# Effective hole mass and density calculated for crystals of four elements

The effective hole mass and density shown here were obtained from PBEsol calculations in VASP 6.6.1 for 15 crystals of four elements.

```
crystal,structure,hole mass (mₑ),density (g/cm³)
CsPbBrCl2,Pmn2_1,1.7,4.8
Lu2TaNbO8,I-4m2,1.5,7.4
Si2GeSnO8,P-1,1.3,5.6
Li2Sc2Te3Se,R3m,1.1,3.9
YSc3Ga2N6,Cm,0.8,4.6
Sc2SnPbO6,Pmm2,0.7,5.4
Mg3CdSe2S2,Pm,0.6,3.4
TiCdSb2S6,R3,0.6,4.5
AlGaBN3,P3m1,0.6,4.5
GaCuSiSe4,I-4,0.3,5.0
AlGaHgSe2,C2/m,0.3,5.7
AlGa3Cd2Se8,C2,0.3,5.1
Al4GaIn5P10,Pm,0.2,3.9
Zn6Te2Se3S,P3m1,0.2,5.4
ZnCd2HgS4,Pc,0.2,5.5
```

Of all the crystals in the table, Lu2TaNbO8 had the highest density (7.4 g/cm³), and Mg3CdSe2S2 had the lowest density (3.4 g/cm³). Across the table, the effective hole mass did not follow the density in any clear way.